The following table contains the band gap, density and mean nearest-neighbour distance of 6 crystals of space group P-4m2 that contain carbon. These values were obtained by calculation with PBEsol, run in GPAW 26.7.0. Calculations at the PBEsol level usually yield smaller band gaps than experiment.

```
crystal      band gap (eV)  density (g/cm³)  mean nearest-neighbour distance (Å)
SiC3                  1.12             3.35                                1.685
Li2AlGaC2             0.82             3.69                                2.135
GeC3                  1.17             5.27                                1.717
Sr3Zr3In2C2           0.00             5.70                                2.565
SnC3                  0.20             6.36                                1.791
PbC3                  0.00             8.55                                1.850
```

On the whole, where the mean nearest-neighbour distance was larger, the band gap was smaller. Compared with SnC3, Li2AlGaC2 had a larger mean nearest-neighbour distance, 2.135 Å against 1.791 Å, and yet a larger band gap, 0.82 eV against 0.20 eV, contrary to the tendency.